Sheets that contain tellurium: calculated minimum direct gap and energy above the bulk

The following table gives the minimum direct gap and energy above the bulk of 14 sheets that contain tellurium, as calculated with r2SCAN+D3(BJ) in VASP 6.6.1.

| crystal | form | minimum direct gap (eV) | energy above the bulk (J/m²) |
|---|---|---|---|
| GaIn3Te4 | 2 layers | 1.25 | 0.25 |
| WMoTe4 | 3 layers | 1.04 | 0.44 |
| MoTe4Br | single layer | 1.33 | 0.33 |
| Mo5Te2Se8 | 2 layers | 1.42 | 0.44 |
| CdPbTe2 | 2 layers | 1.15 | 0.27 |
| GaTlTeSe | single layer | 1.65 | 0.31 |
| ScSbTe2Se | single layer | 1.34 | 0.36 |
| GeSnBi4Te8 | single layer | 0.63 | 0.33 |
| GaInTeSe | 3 layers | 1.04 | 0.28 |
| Sc2Te2S | single layer | 0.37 | 0.34 |
| Mo3TeSeS4 | 2 layers | 1.18 | 0.46 |
| Bi2Sb4Te9 | single layer | 1.10 | 0.32 |
| As2Te3 | single layer | 0.93 | 0.41 |
| Sb4Te3Se2S | 3 layers | 0.34 | 0.31 |

The energy above the bulk was highest for Mo3TeSeS4, at 0.46 J/m², and lowest for GaIn3Te4, at 0.25 J/m². The values in the table gave no indication that the energy above the bulk depended on the minimum direct gap in a systematic way. Averaged over the 4 crystals that contain molybdenum, the energy above the bulk was 0.42 J/m², compared with 0.32 J/m² for the remaining crystals.